# Crystals of space group Imm2 that contain selenium: mean nearest-neighbour distance, density and band gap

What follows is a table of 8 crystals of space group Imm2 that contain selenium. The mean nearest-neighbour distance, density and band gap in it were calculated at the r2SCAN level with the unnamed plane-wave code.

```
crystal	mean nearest-neighbour distance (Å)	density (g/cm³)	band gap (eV)
Zn3Te2Se	2.524	5.53	1.59
ZnCd3SeS3	2.443	4.87	1.50
Cd5Se4S	2.611	5.38	1.09
Cd3Te2Se	2.721	5.63	0.99
Zn5Hg2Te6Se	2.623	6.34	0.81
GeSb2Te3Se	2.758	5.85	0.00
ScGa2InSe6	2.540	5.10	0.00
Hg3Te2Se	2.737	7.75	0.00
```

If you sort by density, Hg3Te2Se comes out on top with 7.75 g/cm³ and ZnCd3SeS3 at the bottom with 4.87 g/cm³. As a rough rule, crystals with a larger mean nearest-neighbour distance here also tend to have a higher density, though not in every case. For Cd5Se4S and Zn3Te2Se, the mean nearest-neighbour distance is 2.611 Å and 2.524 Å, and the density is 5.38 g/cm³ and 5.53 g/cm³. Here the crystal with the larger mean nearest-neighbour distance has the lower density, against the tendency. If you take the 5 entries that contain tellurium, their density averages 6.22 g/cm³. For the others the average is 5.12 g/cm³.